Results for crystals that contain boron: density, mean nearest-neighbour distance and minimum direct gap

For 10 crystals that contain boron I calculated the density, mean nearest-neighbour distance and minimum direct gap with PBE, using Quantum ESPRESSO 7.5, and the following table sets out the results. The column with the mean atomic mass needs no calculation, since the formula already fixes it.

```
crystal,structure,mean atomic mass (u),density (g/cm³),mean nearest-neighbour distance (Å),minimum direct gap (eV)
B2TeS2,I4_1md,42.67,4.14,2.0093,1.81
BN,rock salt,12.41,3.83,1.7522,5.82
LiBC,P6_3/mmc,9.92,2.15,1.8457,1.37
SrCaLi8B4O12,P2/m,16.09,2.53,1.6508,4.62
NaBF4,Cmcm,18.30,2.36,1.5726,7.98
Sr2HgB2O6,R-3m,44.86,5.50,1.7215,1.18
NaLiB2O4,I-4,14.44,2.95,1.6571,6.73
ZrAlIn2BO6,R3m,41.33,4.52,1.8215,2.46
BaSnB2O6,R-3,37.37,4.68,1.5871,3.86
AlBAs2,P3m1,46.91,4.17,2.2040,0.28
```

At one end of the range in density stands Sr2HgB2O6 with 5.50 g/cm³, at the other LiBC with 2.15 g/cm³. If I compare two crystals from the table, the one with the higher mean atomic mass more often than not has the higher density. Not every pair fits. For NaBF4 and BN the mean atomic mass is 18.30 u and 12.41 u, the density 2.36 g/cm³ and 3.83 g/cm³, so NaBF4 has the lower density in spite of its higher mean atomic mass. The heavier atoms of NaBF4 would suggest a higher density, but they occupy more room (12.863 Å³ per atom against 5.380 Å³ for BN). That is what makes NaBF4 the less dense of the two. Splitting the table into the 3 crystals that contain lithium and the rest, I find mean values of density of 2.54 g/cm³ and 4.17 g/cm³.